The table lists the Drude plasma energy, elastic constant C11 and mean nearest-neighbour distance of 13 crystals with the half-Heusler structure, calculated with PBEsol in VASP.

| crystal | Drude plasma energy (eV) | C11 (GPa) | mean nearest-neighbour distance (Å) |
|---|---|---|---|
| InAgAu | 8.06 | 89.29 | 2.7574 |
| MgCuSn | 7.04 | 122.43 | 2.6654 |
| InAuBi | 6.96 | 93.69 | 2.9355 |
| MgInGe | 6.95 | 47.78 | 2.8535 |
| MgNiBi | 5.64 | 132.36 | 2.6757 |
| LuHgSn | 5.16 | 68.91 | 2.9360 |
| LuCdSn | 5.12 | 69.19 | 2.9235 |
| MnPdSb | 5.10 | 133.56 | 2.6500 |
| AlCuIr | 4.67 | 187.19 | 2.4398 |
| VRuSi | 4.33 | 238.60 | 2.4505 |
| TiNiSb | 3.63 | 227.24 | 2.5429 |
| CoMoSi | 3.56 | 337.30 | 2.3773 |
| TiFeSb | 2.80 | 229.04 | 2.5426 |

- In general, the mean nearest-neighbour distance decreases as the elastic constant C11 increases, though not in every case.
- Compare InAuBi and MgInGe. With 93.69 GPa, the elastic constant C11 of InAuBi is higher than the 47.78 GPa of MgInGe, yet its mean nearest-neighbour distance, 2.9355 Å, is larger than 2.8535 Å.
- CoMoSi has the highest elastic constant C11 in the table (337.30 GPa), and MgInGe has the lowest elastic constant C11 (47.78 GPa).